### Computed volume per atom and density for crystals that contain cadmium

The table lists the volume per atom and density of 8 crystals that contain cadmium, calculated with r2SCAN in the unnamed code. The mean atomic mass is not a result of the calculations but follows from the formula.

```
crystal      structure  volume per atom (Å³)  mean atomic mass (u)  density (g/cm³)
ZnCd5Te6          P31m                  34.1                 116.1              5.7
ZnCd3Pb2Se6     P4/mmm                  24.6                 107.6              7.2
ZnCdTeSe          P3m1                  28.7                  96.1              5.6
CdSe          P4_2/mnm                  30.3                  95.7              5.2
In2CdSe4           I-4                  29.4                  94.0              5.3
Zn3CdSe4            Cm                  24.2                  78.1              5.4
SrCdSnH2          P3m1                  19.4                  64.2              5.5
Ti3Cd2Ni3Si       Amm2                  14.7                  63.6              7.2
```

The volume per atom of ZnCd5Te6, 34.1 Å³, is the largest in the table, and that of Ti3Cd2Ni3Si, 14.7 Å³, is the smallest. Crystals with a higher mean atomic mass tend to have a larger volume per atom as well. A counterexample is ZnCd3Pb2Se6, whose mean atomic mass of 107.6 u is higher than the 95.7 u of CdSe, while its volume per atom, 24.6 Å³, is smaller than the 30.3 Å³ found for CdSe.